**Results for crystals that contain rhodium: formation energy, bulk modulus, volume per atom and shear modulus**

For 10 crystals that contain rhodium, we calculated the formation energy, bulk modulus, volume per atom and shear modulus with SevenNet-0, using SevenNet. The results are collected in the table.

```json
[
  {"crystal": "PtRhO4 (Cmmm)", "formation energy (eV/atom)": -0.624, "bulk modulus (GPa)": 229, "volume per atom (Å³)": 11.127, "shear modulus (GPa)": 65.7},
  {"crystal": "Co13Rh3 (Cmm2)", "formation energy (eV/atom)": 0.005, "bulk modulus (GPa)": 212, "volume per atom (Å³)": 11.393, "shear modulus (GPa)": 59.9},
  {"crystal": "Co3Rh (Cmc2_1)", "formation energy (eV/atom)": 0.033, "bulk modulus (GPa)": 169, "volume per atom (Å³)": 11.652, "shear modulus (GPa)": 57.1},
  {"crystal": "TaCo2Rh (P4/mmm)", "formation energy (eV/atom)": -0.316, "bulk modulus (GPa)": 223, "volume per atom (Å³)": 13.120, "shear modulus (GPa)": 53.9},
  {"crystal": "NiRh3 (Cu3Au type)", "formation energy (eV/atom)": 0.041, "bulk modulus (GPa)": 269, "volume per atom (Å³)": 13.549, "shear modulus (GPa)": 77.1},
  {"crystal": "RhIr2Mo (P3m1)", "formation energy (eV/atom)": -0.141, "bulk modulus (GPa)": 289, "volume per atom (Å³)": 14.788, "shear modulus (GPa)": 57.0},
  {"crystal": "Al8Cu3Rh (C2)", "formation energy (eV/atom)": -0.353, "bulk modulus (GPa)": 94, "volume per atom (Å³)": 15.048, "shear modulus (GPa)": 5.9},
  {"crystal": "HfRhSi (P-62m)", "formation energy (eV/atom)": -1.067, "bulk modulus (GPa)": 181, "volume per atom (Å³)": 15.896, "shear modulus (GPa)": 43.3},
  {"crystal": "LiYbRhSb (F-43m)", "formation energy (eV/atom)": -0.766, "bulk modulus (GPa)": 86, "volume per atom (Å³)": 18.120, "shear modulus (GPa)": 30.0},
  {"crystal": "ThRh2 (cubic Laves)", "formation energy (eV/atom)": -0.847, "bulk modulus (GPa)": 159, "volume per atom (Å³)": 18.734, "shear modulus (GPa)": 14.7}
]
```

On the whole, the bulk modulus rises with the shear modulus: where the shear modulus is higher, the bulk modulus is mostly higher too. PtRhO4 and RhIr2Mo go against this tendency. The shear modulus is 65.7 GPa for PtRhO4 and 57.0 GPa for RhIr2Mo, so it is higher for PtRhO4, but the bulk modulus of PtRhO4 is lower: 229 GPa compared with 289 GPa. Co3Rh (shear modulus 57.1 GPa, bulk modulus 169 GPa) and RhIr2Mo (shear modulus 57.0 GPa, bulk modulus 289 GPa) show that two crystals with nearly equal shear modulus can differ clearly in bulk modulus. With 289 GPa, the bulk modulus of RhIr2Mo is the highest in this table. The bulk modulus of LiYbRhSb, 86 GPa, is the lowest.